Density of states near the Fermi level and Fermi velocity of crystals of space group P-3m1

For 8 crystals of space group P-3m1, the table gives the density of states near the Fermi level and Fermi velocity as PBE calculations in SIESTA yield them. The structures we use had previously been relaxed with a different method, PBEsol. Unlike the other columns, the mean atomic mass needs no calculation, since the formula fixes it.

```
crystal  DOS within 0.2 eV of the Fermi level (states/eV per atom)  mean Fermi velocity (×10⁵ m/s)  mean atomic mass (u)
NiSi2                                                          0.3                           9.724                    38
FeCo2                                                          1.0                           3.123                    58
KAuO2                                                          0.5                           2.606                    67
WMoN2                                                          0.4                           7.422                    77
FeNiTe2                                                        1.0                           2.906                    92
CuPtSn2                                                        0.3                           9.758                   124
IrRu                                                           0.9                           5.386                   147
PtIr                                                           1.3                           4.030                   194
```

As a rule, the crystals with the higher density of states near the Fermi level show the lower Fermi velocity. Compare PtIr with KAuO2: the density of states near the Fermi level of PtIr, 1.3 states/eV per atom, exceeds that of KAuO2, 0.5 states/eV per atom, yet the Fermi velocity of PtIr, 4.030 ×10⁵ m/s, is higher than the 2.606 ×10⁵ m/s of KAuO2.